# Debye temperature, Young's modulus and volume per atom across crystals of space group R3m

Below are 8 crystals of space group R3m. The Debye temperature, Young's modulus and volume per atom shown for them are LDA results from Quantum ESPRESSO. One thing to remember: LDA usually gives slightly smaller volumes than measured. The densities then come out slightly high.

```
crystal    elastic Debye temperature (K)  Young's modulus (GPa)  volume per atom (Å³)
AlB3As2P2                            670                 230.83                 14.36
BaTiO3                               488                 186.78                 12.30
KNbO3                                515                 164.17                 12.40
Al4AsP3                              491                 116.83                 20.60
BaTiS3                               342                  93.02                 21.11
Al2SbAs                              328                  88.36                 25.32
BeHgS2                               280                  79.65                 18.68
MgHgS2                               211                  45.95                 23.21
```

AlB3As2P2 has the highest Young's modulus here, 230.83 GPa. MgHgS2 has the lowest, 45.95 GPa. Put the Young's modulus next to the Debye temperature. Where the Young's modulus is higher, the Debye temperature is mostly higher as well. Not every pair follows this. For BaTiO3, the Young's modulus is 186.78 GPa, above the 164.17 GPa of KNbO3. But the Debye temperature of BaTiO3 is 488 K, which is lower than the 515 K of KNbO3. Now split the table. 3 crystals contain sulfur. Their mean Young's modulus is 72.87 GPa. The others average 157.39 GPa.